Effective electron mass, maximum zone-centre phonon frequency without LO shift and band gap for crystals of space group R3m: calculated values

For 9 crystals of space group R3m, the effective electron mass, maximum zone-centre phonon frequency without LO shift and band gap were calculated with r2SCAN, using VASP 6.6.1, and are collected in the following table.

| crystal | electron mass (mₑ) | max. phonon at Γ, no LO shift (cm⁻¹) | band gap (eV) |
|---|---|---|---|
| InCdAsS | 0.06 | 273.00 | 0.5 |
| Al3B2As3P2 | 0.27 | 743.33 | 0.8 |
| Au3AsS3 | 0.27 | 350.76 | 0.7 |
| Mg2TeSe | 0.22 | 303.36 | 2.4 |
| AlGaB2N4 | 0.41 | 1161.87 | 3.2 |
| ScBN2 | 1.39 | 1003.43 | 2.9 |
| InAlN2 | 0.16 | 735.88 | 1.2 |
| BaCO3 | 0.99 | 1412.09 | 5.1 |
| AlTlAsP | 0.05 | 414.02 | 0.5 |

A tendency can be seen for the maximum zone-centre phonon frequency without LO shift to be higher where the band gap is larger. This does not hold for Mg2TeSe and Al3B2As3P2. The band gap of Mg2TeSe is larger (2.4 eV against 0.8 eV), but its maximum zone-centre phonon frequency without LO shift is lower, at 303.36 cm⁻¹ against 743.33 cm⁻¹.

The maximum zone-centre phonon frequency without LO shift ranges from 273.00 cm⁻¹ for InCdAsS to 1412.09 cm⁻¹ for BaCO3. The mean maximum zone-centre phonon frequency without LO shift is 445.28 cm⁻¹ among the 4 crystals that contain arsenic and 923.33 cm⁻¹ among the others.